Entries: 12 crystals that contain fluorine. For each, Debye temperature and volume per atom as calculated with SevenNet-0 (SevenNet 0.13.0).

| crystal | elastic Debye temperature (K) | volume per atom (Å³) |
|---|---|---|
| RbCdF3 (cubic perovskite) | 276.90 | 18.32 |
| FeTeO4F (C2/c) | 329.64 | 14.87 |
| NaPF6 (R-3) | 258.86 | 13.70 |
| CsRbGeF6 (F-43m) | 153.43 | 20.22 |
| Na2YSe2F (Cmmm) | 296.27 | 24.27 |
| NaYF4 (R-3m) | 382.16 | 14.42 |
| NaNiF3 (cubic perovskite) | 420.88 | 12.77 |
| BePdF6 (R-3) | 390.58 | 11.04 |
| RbHgF3 (cubic perovskite) | 196.63 | 19.88 |
| Ba3CaMg2B3O9F3 (R3) | 336.52 | 14.58 |
| Sr2TiN2F2 (I4/mmm) | 402.56 | 15.05 |
| Cs2SiF6 (Fm-3m) | 130.45 | 20.66 |

In most rows a larger volume per atom goes with a lower Debye temperature. Exception: Sr2TiN2F2 has the larger volume per atom (15.05 Å³ vs 13.70 Å³ for NaPF6), but its Debye temperature is higher (402.56 K vs 258.86 K). Another exception: the volume per atom of Na2YSe2F is larger than that of RbHgF3 (24.27 Å³ vs. 19.88 Å³), yet the Debye temperature of Na2YSe2F is higher (296.27 K vs. 196.63 K). 3 crystals contain rubidium. Their mean Debye temperature is 208.99 K, against 327.55 K for the rest.